**Crystals of four elements: mean nearest-neighbour distance and formation energy**

For 13 crystals of four elements, the table gives the mean nearest-neighbour distance and formation energy as obtained from PET-OMAD-S calculations carried out with UPET 0.3.1. Unlike the other columns, the mean atomic mass needs no calculation. It is fixed by the formula alone.

```
crystal	structure	mean nearest-neighbour distance (Å)	formation energy (eV/atom)	mean atomic mass (u)
InBSbP	Pmm2	2.202	0.18	70
GaSbAsP	R3m	2.468	0.05	74
InGeBiSe4	I-4m2	2.779	-0.26	102
Ga5BAs2N4	P3m1	1.941	-0.30	47
AlGa3As3P	Pm	2.407	-0.36	61
TiTa2NbRu4	Cmmm	2.665	-0.38	113
Al2InBN4	Pm	1.763	-0.78	29
Mg14SiGeN12	I222	1.996	-0.80	22
LuAlGaN3	Imm2	2.072	-0.95	52
ZrHfSiN3	I4mm	2.030	-1.24	57
Sc3AlGa2N6	C2/m	2.124	-1.30	32
Sc2GeSeS3	Imm2	2.529	-1.35	48
Sc4Al3InN8	P2/m	2.130	-1.40	30
```

Of the crystals listed, InGeBiSe4 has the largest mean nearest-neighbour distance, 2.779 Å, and Al2InBN4 the smallest, 1.763 Å. On the whole, the mean nearest-neighbour distance is larger where the mean atomic mass is higher. The trend does not hold for InBSbP and Sc2GeSeS3. With 70 u, InBSbP has the higher mean atomic mass (against 48 u for Sc2GeSeS3), but its mean nearest-neighbour distance is smaller: 2.202 Å against 2.529 Å. A calculation of this kind does not establish that a crystal can be made, and some of the crystals considered here exist only on paper.